Density of states near the Fermi level and work function of films with (10-10) faces

For 9 films with (10-10) faces, the table gives the density of states near the Fermi level and work function that r2SCAN calculations in VASP yield. PBEsol provides the relaxed crystal structures that these calculations start from.

| crystal | crystal structure | film | DOS within 0.2 eV of the Fermi level (states/eV per atom) | work function (eV) |
|---|---|---|---|---|
| ZrRu2(10-10) | P6_3/mmc | 8.9 Å | 1.3 | 3.887 |
| NiSb(10-10) | NiAs type | 6.8 Å | 0.8 | 4.771 |
| Mg5In(10-10) | P-62m | 19.2 Å | 0.4 | 3.474 |
| ZrN(10-10) | – | 11 Å, N at the surface | 0.3 | 3.988 |
| In3Ni2(10-10) | P-3m1 | 7.5 Å | 0.4 | 4.382 |
| Tc(10-10) | hcp | 9.4 Å | 1.0 | 4.462 |
| Ni2P(10-10) | P-62m | 10.1 Å | 0.5 | 5.015 |
| ZnNiTe2(10-10) | P-3m1 | 7.3 Å | 0.5 | 4.826 |
| CoPdSn2(10-10) | P-3m1 | 6.8 Å | 0.6 | 4.186 |

- Of all entries, Ni2P(10-10) has the largest work function, at 5.015 eV, and Mg5In(10-10) the smallest work function, at 3.474 eV.
- In this table, the work function and the density of states near the Fermi level show no clear relation.
- The mean work function is 4.748 eV among the 4 crystals that contain nickel, compared with 3.999 eV among the others.